### The densities of states near the Fermi level of crystals that contain platinum, as calculated

The following table holds calculated values of the densities of states near the Fermi level for 9 crystals that contain platinum. The calculations were done with WC in FLEUR MaX-R8.1. Before these calculations, the structures were relaxed with PBEsol. Unlike the other columns, the mean atomic mass follows from the formula and not from the calculations.

\begin{tabular}{lrr}
\hline
crystal & DOS within 0.2 eV of the Fermi level (states/eV per atom) & mean atomic mass (u) \\
\hline
Mn3Cr3Pt2 (P-6m2) & 1.0 & 88.9 \\
Co3Ni3CuPt (P-4m2) & 1.1 & 76.4 \\
Cu3Pt (P-6m2) & 0.3 & 96.4 \\
PtSn4 (Ccce) & 0.3 & 134.0 \\
LiPt2 (cubic Laves) & 0.4 & 132.4 \\
Fe3Ni4Pt (Pmmm) & 0.9 & 74.7 \\
MnPtGe (P6\_3/mmc) & 0.6 & 107.5 \\
Co3Ni3PtW (P-4m2) & 1.1 & 91.5 \\
NiPdPtSi (Pmc2\_1) & 0.6 & 97.1 \\
\hline
\end{tabular}

The 4 crystals that contain nickel have a mean density of states near the Fermi level of 0.9 states/eV per atom, and the others one of 0.5 states/eV per atom. The density of states near the Fermi level and the mean atomic mass broadly run in opposite directions: the crystals with a higher density of states near the Fermi level mostly have a lower mean atomic mass. This does not hold for Co3Ni3PtW and Fe3Ni4Pt. The density of states near the Fermi level of Co3Ni3PtW is higher (1.1 states/eV per atom against 0.9 states/eV per atom), but its mean atomic mass is higher, at 91.5 u against 74.7 u.

It cannot be concluded from these calculations that all of the crystals can be made. Some of them have so far existed only on paper.